The table below gives the net spin moment per atom, mean nearest-neighbour distance and density of 6 crystals of space group P4/mmm that contain oxygen, calculated with WC in SIESTA. The mean atomic mass listed here requires no calculation beyond averaging the atomic masses in the formula.

| crystal | net moment per atom (μB) | mean atomic mass (u) | mean nearest-neighbour distance (Å) | density (g/cm³) |
|---|---|---|---|---|
| CaCoO2 | 0.504 | 32.75 | 2.0315 | 4.823 |
| Sr2MnCoO5 | 0.620 | 41.01 | 2.0393 | 5.640 |
| Ba2MnCoO5 | 0.662 | 52.06 | 2.0933 | 6.522 |
| Ba2NbFeO6 | 0.415 | 51.94 | 2.1435 | 6.524 |
| Ba2CoNiO5 | 0.483 | 52.48 | 2.0705 | 6.668 |
| TiMnPb2O6 | 0.301 | 61.32 | 2.0776 | 8.691 |

There is a general tendency for the density to be higher where the mean atomic mass is higher, although the pattern is not strict. An exception is Ba2MnCoO5 compared with Ba2NbFeO6: although the mean atomic mass of Ba2MnCoO5 is higher (52.06 u against 51.94 u), its density is lower (6.522 g/cm³ against 6.524 g/cm³). Mean atomic mass (in u) divided by volume per atom (in Å³) gives the density, and multiplying by 1.6605 puts it in g/cm³. In terms of density, TiMnPb2O6 (8.691 g/cm³) and CaCoO2 (4.823 g/cm³) mark the two ends of the range.